**The density of states near the Fermi level and work function of films that contain germanium**

The table lists the density of states near the Fermi level and work function of 17 films that contain germanium. The values were calculated with PBEsol in GPAW with local orbitals.

| crystal | crystal structure | film | DOS within 0.2 eV of the Fermi level (states/eV per atom) | work function (eV) |
|---|---|---|---|---|
| Zr2Pt6Si3Ge(100) | – | 7 Å, Zr at the surface | 0.4 | 3.19 |
| Pt4Si2GePb(100) | – | 10 Å, Pb at the surface | 0.3 | 3.93 |
| HfTiSi2Ge2(110) | F222 | 8.6 Å | 0.5 | 4.07 |
| TiTaSi2Ge2(110) | F222 | 8.4 Å | 0.6 | 4.25 |
| TiWSi2Ge2(110) | F222 | 8.2 Å | 0.6 | 4.29 |
| NbGe2(0001) | P6_222 | 11.3 Å | 0.8 | 4.33 |
| Pt4Si2GeSn(100) | – | 10 Å, Sn at the surface | 0.2 | 4.38 |
| Pt6Si3GeSn2(100) | – | 7 Å, Sn at the surface | 0.3 | 4.45 |
| WSiGe(010) | Cm | 6.9 Å | 0.7 | 4.45 |
| Ge2Sn3Pb(010) | Imm2 | 6.7 Å | 0.3 | 4.45 |
| TiVSiGe(100) | – | 7 Å, V at the surface | 0.8 | 4.47 |
| Si3GeC2(11-20) | P3m1 | 6.5 Å | 0.2 | 4.53 |
| TiPt4Si2Ge(100) | – | 10 Å, Ti at the surface | 0.5 | 4.57 |
| GeSb3(0001) | – | 15 Å, Ge at the surface | 0.5 | 4.62 |
| TaW2Si4Ge2(010) | Cm | 4.6 Å | 0.6 | 4.62 |
| Ti2Pt6Si3Ge(100) | – | 7 Å, Ti at the surface | 0.5 | 4.66 |
| TiPtSiGe(100) | – | 7 Å, Pt at the surface | 0.7 | 5.00 |

The work function ranges from 3.19 eV for Zr2Pt6Si3Ge(100) to 5.00 eV for TiPtSiGe(100). Knowing the work function of a crystal in this table says little about its density of states near the Fermi level. Pt4Si2GeSn(100) and WSiGe(010) have nearly the same work function, 4.38 eV and 4.45 eV. Their density of states near the Fermi level differs clearly, at 0.2 states/eV per atom and 0.7 states/eV per atom.